# Calculated estimated Vickers hardness, Poisson's ratio, longitudinal speed of sound and minimum optical phonon frequency for crystals that contain silicon

Below are estimated Vickers hardness, Poisson's ratio, longitudinal speed of sound and minimum optical phonon frequency of 7 crystals that contain silicon. All values come from PET-OMAD-S calculations run in UPET.

```
crystal   structure  estimated Vickers hardness (GPa)  Poisson's ratio  longitudinal speed of sound (km/s)  min. optical phonon at Γ (cm⁻¹)
Si13Ge           R3                                 8           0.2581                                7.71                            124.7
SiGe           Imm2                                 5           0.2823                                5.65                             94.9
Si3Ge3N8       R-3m                                31           0.1927                               10.03                            220.7
Si7C           P3m1                                 8           0.2618                                8.38                             79.6
Si5Sn3        P-43m                                 5           0.2912                                5.06                             59.4
Si7Sn5         P3m1                                 4           0.3201                                4.65                             19.6
Si2Ge3Sn      I-4m2                                 5           0.2894                                4.78                             53.0
```

The minimum optical phonon frequency tends to fall as the Poisson's ratio rises, with some exceptions. SiGe and Si7C run against this: SiGe has the higher Poisson's ratio (0.2823 against 0.2618), yet its minimum optical phonon frequency is higher, 94.9 cm⁻¹ against 79.6 cm⁻¹.